### Transverse speed of sound, density and longitudinal speed of sound of crystals of space group C2/c that contain oxygen from calculation

We calculated the transverse speed of sound, density and longitudinal speed of sound of 13 crystals of space group C2/c that contain oxygen with SevenNet-l3i5 in SevenNet 0.13.0, and the table collects the results.

| crystal | transverse speed of sound (km/s) | density (g/cm³) | longitudinal speed of sound (km/s) |
|---|---|---|---|
| LuYSi2O7 | 3.5 | 5.0 | 6.76 |
| LaYSi2O7 | 3.2 | 4.2 | 6.64 |
| Ga2Ge2O7 | 3.2 | 4.8 | 5.71 |
| LuScTi2O7 | 3.1 | 4.6 | 6.41 |
| LuTiSi2O7 | 3.0 | 4.9 | 6.57 |
| Ca2In2O5 | 3.0 | 5.1 | 5.62 |
| SbAsO5 | 2.9 | 4.7 | 5.18 |
| MgZnGe2O6 | 2.8 | 4.7 | 4.83 |
| CaCdSi2O6 | 2.8 | 4.0 | 5.42 |
| CdSi2SnO6 | 2.8 | 4.8 | 5.35 |
| MgTeH2O5 | 2.5 | 3.5 | 4.41 |
| ZrHf3O8 | 2.1 | 9.2 | 4.92 |
| CdCoO3 | 1.6 | 6.3 | 4.71 |

No clear link between transverse speed of sound and density can be seen in these values. ZrHf3O8 has the highest density in the table, 9.2 g/cm³, and MgTeH2O5 the lowest, 3.5 g/cm³.